This table reports calculated substitution energy and density of states near the Fermi level for 7 gallium-doped crystals that contain arsenic. The calculations used PBE in VASP 6.6.1.

| crystal | crystal structure | defect | substitution energy (eV) | DOS within 0.4 eV of the Fermi level (states/eV per atom) |
|---|---|---|---|---|
| CrNiAs | P-62m | Ga-doped, cell of 27 atoms | 0.46 | 0.634 |
| MgVAs2 | P6_3/mmc | Ga-doped, cell of 32 atoms | 1.06 | 0.453 |
| Cu4SbAs | P4mm | Ga-doped, cell of 24 atoms | -0.06 | 0.329 |
| YCuAs2 | P4/nmm | Ga-doped, cell of 32 atoms | 1.27 | 0.281 |
| InPd5As | P4/mmm | Ga-doped, cell of 28 atoms | -0.06 | 0.266 |
| ZnGeAsP | R3m | Ga-doped, cell of 28 atoms | -0.33 | 0.237 |
| BeGeAs2 | R3m | Ga-doped, cell of 28 atoms | -0.07 | 0.119 |

For the majority of entries, a higher substitution energy is accompanied by a higher density of states near the Fermi level. Ga-doped YCuAs2 and Ga-doped CrNiAs depart from this tendency. Ga-doped YCuAs2 has the higher substitution energy (1.27 eV against 0.46 eV), yet its density of states near the Fermi level (0.281 states/eV per atom) is lower than that of Ga-doped CrNiAs (0.634 states/eV per atom).